### Effective electron mass and band gap across crystals of space group R3

The table below collects the effective electron mass and band gap for 13 crystals of space group R3, computed with PBE in VASP. The mean atomic mass column isn't a calculated result, since it simply follows from the formula.

```
crystal         mean atomic mass (u)  electron mass (mₑ)  band gap (eV)
Ga2InBiO6                       55.9                0.63           1.88
La2LuAlO6                       57.6                0.62           4.03
Y3GaO6                          43.2                0.46           4.07
YScAlInO6                       37.2                0.44           3.73
AgSn2SbO6                       56.3                0.40           1.59
Si5SnC6                         27.6                0.40           2.41
YAl2GaO6                        30.9                0.38           4.05
Al3InO6                         29.2                0.35           3.51
Li2WSnS6                        50.9                0.32           0.60
Ag5AuCl6                        79.1                0.29           1.03
Mg2Zn2Ge3SnO12                  35.4                0.26           2.39
Al3GaSe6                        62.4                0.06           0.41
AlGa5As6                        68.8                0.03           0.39
```

Nothing in the table has an effective electron mass above that of Ga2InBiO6, 0.63 mₑ, or below that of AlGa5As6, 0.03 mₑ. Broadly, crystals with a larger band gap also have a larger effective electron mass, though not every pair follows this. Not every pair fits. With 4.05 eV, YAl2GaO6 has a larger band gap than Ga2InBiO6 (1.88 eV), and still its effective electron mass of 0.38 mₑ is smaller than that of Ga2InBiO6, 0.63 mₑ. Split the table into the 8 crystals that contain oxygen and the others, and the mean effective electron mass is 0.44 mₑ for the first group and 0.22 mₑ for the second.